## Computed effective electron mass, formation energy and band gap of crystals that contain tin

Here we have 7 crystals that contain tin. Their effective electron mass, formation energy and band gap were computed with PBEsol, using Quantum ESPRESSO.

| crystal | structure | electron mass (mₑ) | formation energy (eV/atom) | band gap (eV) |
|---|---|---|---|---|
| Sn3N4 | I-43d | 0.1 | 0.217 | 0.308 |
| CsRbSnI3Br3 | C2 | 0.4 | -1.246 | 0.615 |
| AlInSn2O6 | R3 | 1.3 | -1.802 | 1.155 |
| SnPbBi2O6 | R-3 | 0.7 | -1.279 | 1.574 |
| HfSnPb2O6 | P4/mmm | 0.3 | -2.027 | 2.421 |
| BaCaTiSnO6 | I-4 | 0.7 | -2.740 | 2.956 |
| HfSiGeSnO8 | C2 | 0.7 | -2.260 | 3.376 |

The largest band gap in the table belongs to HfSiGeSnO8 (3.376 eV), the smallest to Sn3N4 (0.308 eV). If you compare crystals two at a time, the one with the higher formation energy mostly has the smaller band gap. Look at SnPbBi2O6 and AlInSn2O6 to see that the rule is not strict: SnPbBi2O6 has a higher formation energy (-1.279 eV/atom against -1.802 eV/atom), but a larger band gap (1.574 eV against 1.155 eV).